The table lists the electron affinity, minimum direct gap and ionisation energy of 9 films with (11-20) faces that contain tellurium, calculated with HSE06@PBE in GPAW. All structures were first relaxed with PBEsol and then used for these calculations.

```
crystal            crystal structure                    film  electron affinity (eV)  minimum direct gap (eV)  ionisation energy (eV)
Na2Li2TeSe(11-20)                R3m                   9.4 Å                     2.0                    2.980                    4.96
ZnTe(11-20)                 wurtzite                  10.7 Å                     2.9                    2.817                    5.74
Zn4TeSe2S(11-20)                P3m1                   8.0 Å                     3.2                    2.854                    6.08
CdTe(11-20)                 wurtzite                   6.9 Å                     3.3                    2.552                    5.88
Li2In2TeS3(11-20)                  –  8 Å, Te at the surface                     3.6                    2.856                    6.39
AlInTeC(11-20)                   R3m                   7.7 Å                     3.7                    1.708                    5.32
Ge2TeS(11-20)                    R3m                   4.0 Å                     3.7                    1.547                    5.18
GeSnTeS(11-20)                   R3m                   8.2 Å                     3.8                    1.204                    4.87
Pb3TeSeS(11-20)                 P3m1                  10.9 Å                     3.8                    1.264                    4.83
```

Crystals with a larger electron affinity tend to have a smaller minimum direct gap. One departure from this trend concerns Li2In2TeS3(11-20) and ZnTe(11-20). Although the electron affinity of Li2In2TeS3(11-20) is larger (3.6 eV versus 2.9 eV), its minimum direct gap is larger (2.856 eV versus 2.817 eV). Of the crystals listed, 5 contain sulfur. Their electron affinity averages 3.6 eV, that of the others 3.0 eV.